Data set: maximum shift of a host atom and outward shift of the neighbours of point defects in crystals that contain silicon

The table below covers 17 point defects in crystals that contain silicon and gives the maximum shift of a host atom and outward shift of the neighbours of each. PBEsol calculations in GPAW supply every value.

| crystal | crystal structure | defect | max. shift of a host atom (Å) | mean outward shift of neighbours (Å) |
|---|---|---|---|---|
| Si3Ge4Sn3 | Cm | Ge-on-Sn antisite (site 2 of 3), cell of 30 atoms | 0.133 | −0.1 |
| Si3Ge3Sn2 | P3m1 | Si-on-Ge antisite (next to 4 Sn), cell of 32 atoms | 0.041 | 0.0 |
| SiGe5 | Imm2 | Ge vacancy (next to 4 Ge), cell of 29 atoms | 0.470 | −0.4 |
| Si2Ge9Sn | P3m1 | Sn-on-Ge antisite (site 5 of 9), cell of 36 atoms | 0.133 | 0.1 |
| Si5Ge3Sn2 | Cm | Sn vacancy (next to 4 Ge), cell of 29 atoms | 0.706 | −0.5 |
| Si2Ge | P-3m1 | Si vacancy (next to 1 Ge and 3 Si), cell of 23 atoms | 2.109 | −0.6 |
| Si3Ge3N8 | C2 | N vacancy (site 4 of 4), cell of 27 atoms | 0.159 | −0.1 |
| Si5SnC6 | Cm | C vacancy (site 5 of 6), cell of 23 atoms | 0.066 | 0.1 |
| SiGe | C2/m | Si vacancy (next to 3 Ge and 1 Si), cell of 31 atoms | 1.106 | −0.5 |
| NbInSi2O8 | I-4m2 | Nb-on-Si antisite (site 1 of 2), cell of 36 atoms | 0.166 | 0.2 |
| Si3GeSn2N8 | Pm | N vacancy (site 1 of 8), cell of 27 atoms | 0.479 | −0.1 |
| Si15Ge | Amm2 | Si vacancy (site 4 of 8), cell of 31 atoms | 0.258 | −0.2 |
| Li2Si | R-3m | Si-on-Li antisite (13-fold site), cell of 24 atoms | 1.099 | −0.1 |
| Si5GeN8 | Pm | N vacancy (site 2 of 8), cell of 27 atoms | 0.212 | −0.1 |
| SiGe15 | Pm | Ge vacancy (site 1 of 15), cell of 31 atoms | 0.447 | −0.3 |
| SiC | P6_3mc | C vacancy (site 2 of 3), cell of 47 atoms | 0.101 | 0.0 |
| Si2Ge5 | C2/m | Ge-on-Si antisite (next to 4 Ge), cell of 28 atoms | 0.043 | 0.0 |

The outward shift of the neighbours and the maximum shift of a host atom tend to move in opposite directions: a larger outward shift of the neighbours usually comes with a smaller maximum shift of a host atom. Compare the Nb-on-Si antisite in NbInSi2O8 with the Si-on-Ge antisite in Si3Ge3Sn2: the Nb-on-Si antisite in NbInSi2O8 has a larger outward shift of the neighbours (0.2 Å against 0.0 Å), and still its maximum shift of a host atom is larger (0.166 Å against 0.041 Å). The table's largest maximum shift of a host atom belongs to the Si vacancy in Si2Ge (2.109 Å), its smallest to the Si-on-Ge antisite in Si3Ge3Sn2 (0.041 Å).